The table lists volume per atom, minimum optical phonon frequency, density and formation energy for 7 crystals that contain carbon. All values were calculated with LDA in VASP.

```
crystal    structure  volume per atom (Å³)  min. optical phonon at Γ (cm⁻¹)  density (g/cm³)  formation energy (eV/atom)
LiNiBC        P4/nmm                 10.43                            -59.5              3.5                        0.54
GeSn2C          P3m1                 21.43                             41.8              6.2                        0.68
Ga2CO          P-6m2                 11.30                             59.8              6.2                       -0.51
Nb4GeC3        P-43m                 15.71                            113.8              6.3                        0.20
HfTi2CN2       P-3m1                 10.06                            139.6              8.6                       -1.79
NbMo3C2N2         Pm                 10.12                            168.1              8.9                       -0.59
GeSiC2          P3m1                 10.93                            205.9              4.7                        0.07
```

Compare the two ends. GeSn2C shows the highest formation energy, 0.68 eV/atom. HfTi2CN2 shows the lowest formation energy, -1.79 eV/atom. In most cases, the formation energy is higher when the volume per atom is larger. This is a tendency, not a law. Ga2CO goes against this. Its volume per atom is larger than that of LiNiBC, 11.30 Å³ against 10.43 Å³. Yet its formation energy is lower: -0.51 eV/atom against 0.54 eV/atom.

With LDA, volumes tend to be slightly too small. The densities are then slightly too high. Look at the signs in this table. A negative frequency here stands for an imaginary one. Imaginary frequencies mean the structure is not stable in this form.